For 6 point defects in crystals that contain magnesium, the following table gives the change in volume per atom and distance to the site's neighbours. These values come from calculations with MACE-MPA-0, carried out in MACE 0.3.16.

```
crystal	crystal structure	defect	change in volume (%)	mean distance to neighbours (Å)
Mg2SiO4	spinel	As-doped, cell of 28 atoms	11.88	2.279
Mg2SiSnO6	R3	Au-doped, cell of 40 atoms	2.27	2.302
MgZn3Hg2S6	Cm	Cu-doped, cell of 24 atoms	-0.34	2.309
MgZn3S4	Pm	As-doped, cell of 32 atoms	1.23	2.443
KMgAs	P6_3mc	Ag-doped, cell of 24 atoms	-0.68	2.601
Mg2Hg2TeSe3	P3m1	Sb-doped, cell of 32 atoms	0.21	2.743
```

If we order the crystals by distance to the site's neighbours, we see that those with a larger distance to the site's neighbours mostly have a smaller change in volume per atom, though not in every case. As-doped MgZn3S4 and Cu-doped MgZn3Hg2S6 run against this tendency. As-doped MgZn3S4 has the larger distance to the site's neighbours (2.443 Å against 2.309 Å), while its change in volume per atom of 1.23 % is larger than the -0.34 % of Cu-doped MgZn3Hg2S6.